Crystals of three elements: minimum direct gaps

The table below lists minimum direct gaps for 10 crystals of three elements. These are calculated values, obtained with mBJ using VASP 6.6.1. The atomic positions and cell shapes were taken from a prior LDA relaxation. The mean atomic mass column comes from the chemical formula alone, not from the calculations.

```
crystal          minimum direct gap (eV)  mean atomic mass (u)
MgSiO3 (C2/c)                        7.3                    20
MgSiO3 (Pbcn)                        7.3                    20
Si2SnO6 (C222)                       5.9                    30
LiGaO2 (Pna2_1)                      5.7                    27
MgZn2S3 (P3m1)                       4.1                    42
LiGaO2 (P4/mmm)                      3.7                    27
LiNbO3 (R-3c)                        3.5                    30
ZrSiO4 (Cmmm)                        2.7                    31
Cd3SeS2 (P3m1)                       2.2                    80
AlIn3N4 (Cm)                         1.5                    53
```

Crystals with a larger minimum direct gap tend to have a lower mean atomic mass, though this is a tendency rather than a strict rule. Si2SnO6 goes against this. Its minimum direct gap is larger than that of LiGaO2 (P4/mmm) (5.9 eV against 3.7 eV), yet its mean atomic mass is higher (30 u against 27 u). Another exception shows up when MgZn2S3 is compared with LiNbO3. The minimum direct gap of MgZn2S3 is larger, 4.1 eV against 3.5 eV, yet its mean atomic mass is higher: 42 u for MgZn2S3 and 30 u for LiNbO3. The mean minimum direct gap is 6.2 eV for the 3 crystals that contain magnesium and 3.6 eV for all the others.